Calculated net spin moments per atom of crystals of four elements

We start with 10 crystals of four elements. Their net spin moments per atom were calculated with HSEsol in the unnamed code, and the table shows the results. Before these calculations, the structures had been relaxed with another method, PBE. The column with the mean atomic mass follows from the formula alone, not from the calculations.

```
crystal     structure  mean atomic mass (u)  net moment per atom (μB)
Hf2TiVN4         P2/m                    64                      0.04
Sr2MgReO6       Fm-3m                    48                      0.10
CsLiCuF4       P4/mmm                    40                      0.14
Ti2TaVO8           P1                    38                      0.17
Sr2HfRuO6      P4/mmm                    55                      0.21
MnCuRh2F12        P-1                    35                      0.25
FeCuPt2F12        P-1                    46                      0.31
CsLiCoF4       P4/mmm                    39                      0.43
NaFeAsO4         Pnma                    31                      0.57
NaMn2HO5           Cm                    24                      0.70
```

At one end of the range is NaMn2HO5, whose net spin moment per atom is largest in the table at 0.70 μB, and at the other end is Hf2TiVN4, whose net spin moment per atom is smallest, at 0.04 μB. As a rule, though not without exceptions, the crystals whose net spin moment per atom is larger have a lower mean atomic mass. Look at FeCuPt2F12 and Ti2TaVO8 to see that the rule is not strict: FeCuPt2F12 has a larger net spin moment per atom (0.31 μB against 0.17 μB), but a higher mean atomic mass (46 u against 38 u).